Crystals that contain platinum: calculated Debye temperature, Young's modulus and elastic constant C12

The table lists the Debye temperature, Young's modulus and elastic constant C12 of 16 crystals that contain platinum. All values were calculated with PET-MAD-S 1.6 in UPET 0.3.1.

```json
[
  {"crystal": "BaPtPb", "structure": "P2_13", "elastic Debye temperature (K)": 116, "Young's modulus (GPa)": 30.7, "C12 (GPa)": 37},
  {"crystal": "Sr2CdPt", "structure": "R3m", "elastic Debye temperature (K)": 147, "Young's modulus (GPa)": 31.7, "C12 (GPa)": 48},
  {"crystal": "PtTe2", "structure": "Pa-3", "elastic Debye temperature (K)": 112, "Young's modulus (GPa)": 26.9, "C12 (GPa)": 83},
  {"crystal": "BaPt2", "structure": "cubic Laves", "elastic Debye temperature (K)": 205, "Young's modulus (GPa)": 106.6, "C12 (GPa)": 92},
  {"crystal": "LaPt2Sn", "structure": "P4/mmm", "elastic Debye temperature (K)": 121, "Young's modulus (GPa)": 35.6, "C12 (GPa)": 99},
  {"crystal": "AgPt", "structure": "P4/mmm", "elastic Debye temperature (K)": 205, "Young's modulus (GPa)": 102.2, "C12 (GPa)": 100},
  {"crystal": "Zn2Pt", "structure": "antifluorite", "elastic Debye temperature (K)": 135, "Young's modulus (GPa)": 32.2, "C12 (GPa)": 105},
  {"crystal": "ZrPtGe", "structure": "half-Heusler", "elastic Debye temperature (K)": 283, "Young's modulus (GPa)": 140.8, "C12 (GPa)": 117},
  {"crystal": "Cu3Pt", "structure": "Cu3Au type", "elastic Debye temperature (K)": 343, "Young's modulus (GPa)": 192.3, "C12 (GPa)": 142},
  {"crystal": "Pt3Sn", "structure": "Cu3Au type", "elastic Debye temperature (K)": 218, "Young's modulus (GPa)": 133.8, "C12 (GPa)": 157},
  {"crystal": "AuPt", "structure": "WC type", "elastic Debye temperature (K)": 171, "Young's modulus (GPa)": 92.8, "C12 (GPa)": 160},
  {"crystal": "AgPt3", "structure": "Cu3Au type", "elastic Debye temperature (K)": 214, "Young's modulus (GPa)": 128.9, "C12 (GPa)": 176},
  {"crystal": "GaPt3", "structure": "Cu3Au type", "elastic Debye temperature (K)": 262, "Young's modulus (GPa)": 183.7, "C12 (GPa)": 182},
  {"crystal": "AlCuPt2", "structure": "I-4m2", "elastic Debye temperature (K)": 254, "Young's modulus (GPa)": 130.6, "C12 (GPa)": 185},
  {"crystal": "AlPt7", "structure": "Fm-3m", "elastic Debye temperature (K)": 251, "Young's modulus (GPa)": 178.9, "C12 (GPa)": 192},
  {"crystal": "NbCu2Pt", "structure": "P4/mmm", "elastic Debye temperature (K)": 228, "Young's modulus (GPa)": 90.9, "C12 (GPa)": 199}
]
```

Crystals with a higher elastic constant C12 tend to have a higher Debye temperature. One exception concerns NbCu2Pt and Cu3Pt. Of the two, NbCu2Pt has the higher elastic constant C12, at 199 GPa compared with 142 GPa. Its Debye temperature of 228 K is nevertheless lower than the 343 K found for Cu3Pt. AgPt3 likewise breaks the pattern relative to ZrPtGe. It has the higher elastic constant C12 of the two, 176 GPa compared with 117 GPa. Its Debye temperature is nonetheless lower, 214 K compared with 283 K. Averaged over the 3 crystals that contain copper, the elastic constant C12 is 175 GPa. For the rest of the table the mean is 119 GPa. Across the table, the elastic constant C12 is highest for NbCu2Pt and lowest for BaPtPb. The two values are 199 GPa and 37 GPa.